## Crystals of space group R-3m: elastic constant C33 and formation energy

Calculations with PET-OMat-S in UPET gave the elastic constant C33 and formation energy shown here. The set covers 9 crystals of space group R-3m.

```
crystal,C33 (GPa),formation energy (eV/atom)
Ga2TeN,41.3,0.247
In2Fe3,141.2,0.109
Al7Pt,136.7,-0.193
MgZn3C4N8,356.9,-0.239
Sn5Te4Se,52.8,-0.323
HfNbGe2,168.1,-0.358
Zr2FePd3,262.8,-0.442
CaCN2,191.3,-0.980
ScAlN2,468.2,-1.545
```

The elastic constant C33 is highest for ScAlN2 and lowest for Ga2TeN. The two values are 468.2 GPa and 41.3 GPa. A higher elastic constant C33 usually goes with a lower formation energy in this table. In2Fe3 goes against this. Its elastic constant C33 is higher than that of Sn5Te4Se (141.2 GPa against 52.8 GPa). Yet its formation energy is higher (0.109 eV/atom against -0.323 eV/atom).